### Net spin moment per atom and mean nearest-neighbour distance in a set of crystals that contain chromium

Here are 10 crystals that contain chromium. For each one the table gives the net spin moment per atom and mean nearest-neighbour distance. These are calculated values, from PBEsol runs in the unnamed code.

| crystal | structure | net moment per atom (μB) | mean nearest-neighbour distance (Å) |
|---|---|---|---|
| CrCdF6 | R-3 | 0.25 | 1.874 |
| LiCrF4 | P2/m | 0.50 | 1.910 |
| KNaCr2F8 | Immm | 0.50 | 1.979 |
| Ca2Cr2O5 | Pbam | 0.66 | 1.990 |
| LiMg6CrO8 | P4/mmm | 0.19 | 2.030 |
| ZrCrN2Cl | F222 | 0.00 | 2.035 |
| CrReSe6 | P4/m | 0.02 | 2.369 |
| MnCrIr6Si8 | R3 | 0.17 | 2.380 |
| CrCdSeS | R3m | 0.00 | 2.563 |
| ThCr2Ge2 | I4/mmm | 0.00 | 2.608 |

The mean net spin moment per atom is 0.42 μB for the 3 crystals that contain fluorine, and 0.15 μB for the rest. Here mean nearest-neighbour distance and net spin moment per atom mostly move in opposite directions. A larger mean nearest-neighbour distance usually comes with a smaller net spin moment per atom. Compare Ca2Cr2O5 and CrCdF6. Ca2Cr2O5 has the larger mean nearest-neighbour distance, 1.990 Å against 1.874 Å. But its net spin moment per atom, 0.66 μB, is larger than the 0.25 μB of CrCdF6.